Here we have 6 crystals of space group F-43m. For each one the table gives the product of resistivity and mean free path and formation energy. These are calculated values, from PBE runs in Quantum ESPRESSO.

```
crystal   resistivity × mean free path (×10⁻¹⁶ Ω m²)  formation energy (eV/atom)
AlAgRhRu                                         8.7                     −0.0324
TiTaAlMo                                        58.5                     −0.2210
TiAlWMo                                         12.1                     −0.1223
Li2AgSn                                         12.3                     −0.3754
AlNiAgRu                                         8.3                      0.0382
Li2InAg                                          9.9                     −0.3012
```

The product of resistivity and mean free path and the formation energy tend to move in opposite directions in this table. A crystal with a larger product of resistivity and mean free path will most often have a lower formation energy. A few may break the pattern. Not every pair follows the trend. For TiTaAlMo the product of resistivity and mean free path is 58.5 ×10⁻¹⁶ Ω m² and the formation energy is −0.2210 eV/atom. For Li2AgSn they are 12.3 ×10⁻¹⁶ Ω m² and −0.3754 eV/atom. So TiTaAlMo has the larger product of resistivity and mean free path, but its formation energy is higher. In this set, TiTaAlMo has the largest product of resistivity and mean free path: 58.5 ×10⁻¹⁶ Ω m². AlNiAgRu lies at the other end, with 8.3 ×10⁻¹⁶ Ω m². Take TiAlWMo and Li2AgSn. By product of resistivity and mean free path they are almost twins, at 12.1 ×10⁻¹⁶ Ω m² and 12.3 ×10⁻¹⁶ Ω m². By formation energy they differ clearly, at −0.1223 eV/atom and −0.3754 eV/atom.